Grüneisen parameter, Debye temperature, minimum optical phonon frequency and linear thermal expansion coefficient at 300 K of crystals of space group I4_1/amd

Here the Grüneisen parameter, Debye temperature, minimum optical phonon frequency and linear thermal expansion coefficient at 300 K of 13 crystals of space group I4_1/amd are shown. Each value was calculated in VASP, with PBEsol as the method.

```
crystal  Grüneisen parameter at 300 K  elastic Debye temperature (K)  min. optical phonon at Γ (cm⁻¹)  linear thermal expansion at 300 K (×10⁻⁶/K)
BaCu2O2                           0.8                            251                             38.9                                            8
CaCrO4                            0.8                            426                             63.4                                            8
CaMoO4                            0.9                            370                             69.5                                            8
CrB                               1.5                           1008                            198.1                                            5
WB                                1.9                            565                            124.8                                            5
Ge2Sn                             0.6                            272                             48.8                                            5
MoB                               1.7                            761                            164.1                                            5
SiGe2                             0.7                            416                             86.0                                            5
YAsO4                             0.7                            485                             85.0                                            4
LuVO4                             0.7                            422                             89.9                                            4
YVO4                              0.7                            487                             87.9                                            4
LaVO4                             0.5                            371                             80.5                                            3
ZrTiO4                            0.7                            504                            103.2                                            3
```

The minimum optical phonon frequency ranges from 38.9 cm⁻¹ for BaCu2O2 to 198.1 cm⁻¹ for CrB. In general, the Debye temperature tends to be higher where the minimum optical phonon frequency is higher. This is a tendency, not a strict rule. An exception to this tendency is formed by SiGe2 and CaCrO4. The minimum optical phonon frequency of SiGe2 is higher (86.0 cm⁻¹ against 63.4 cm⁻¹), yet its Debye temperature (416 K) is lower than that of CaCrO4 (426 K). Another exception is seen when LuVO4 is compared with YAsO4. Although the minimum optical phonon frequency of LuVO4 is higher (89.9 cm⁻¹ versus 85.0 cm⁻¹), the Debye temperature of LuVO4 is lower, with 422 K against 485 K. The 3 crystals that contain boron have a mean minimum optical phonon frequency of 162.3 cm⁻¹. For the others, a mean of 75.3 cm⁻¹ is found. A single element is replaced by the next one down its group in the series CrB 198.1 cm⁻¹, MoB 164.1 cm⁻¹, WB 124.8 cm⁻¹. At each step, the minimum optical phonon frequency falls.